# Results for crystals that contain aluminium, mean nearest-neighbour distance, formation energy and band gap

For 10 crystals that contain aluminium, the mean nearest-neighbour distance, formation energy and band gap were computed with LDA in SIESTA. The table shows them. The mean atomic mass column comes from the formula, not from the calculations.

```
crystal     structure  mean nearest-neighbour distance (Å)  formation energy (eV/atom)  mean atomic mass (u)  band gap (eV)
Al2O3             R3m                               1.8482                     -3.3657                    20            4.4
LiAlSe2         I-42d                               2.4146                     -1.1234                    48            3.0
ScAlIn2O6          R3                               1.9721                     -2.8751                    40            2.9
HfAl2PbO6      P4/mmm                               1.9630                     -2.9967                    54            2.2
LiAl2AgSe4        I-4                               2.4294                     -0.8451                    61            2.2
LiAl2AgTe4        I-4                               2.6388                     -0.4712                    85            2.0
AlGaAsN          P3m1                               2.0505                     -0.5619                    46            0.0
Al3Ga3Sb5N       Pmm2                               2.5080                     -0.0249                    76            0.0
AlInSe3          R-3c                               2.5415                     -0.5791                    76            0.0
Al6Co2Ni        P-3m1                               2.4025                     -0.3764                    38            0.0
```

Crystals with a larger band gap mostly have a lower formation energy, though not without exceptions. An exception is LiAlSe2: its band gap is larger than that of HfAl2PbO6 (3.0 eV against 2.2 eV), yet its formation energy is higher (-1.1234 eV/atom against -2.9967 eV/atom). Likewise, the band gap of LiAl2AgTe4 is larger than that of AlInSe3 (2.0 eV and 0.0 eV), yet its formation energy is higher, with -0.4712 eV/atom for LiAl2AgTe4 and -0.5791 eV/atom for AlInSe3. For the 3 crystals that contain oxygen, the band gap averages 3.2 eV. The remaining crystals average 1.0 eV.

Measured band gaps are usually larger than those calculated with LDA.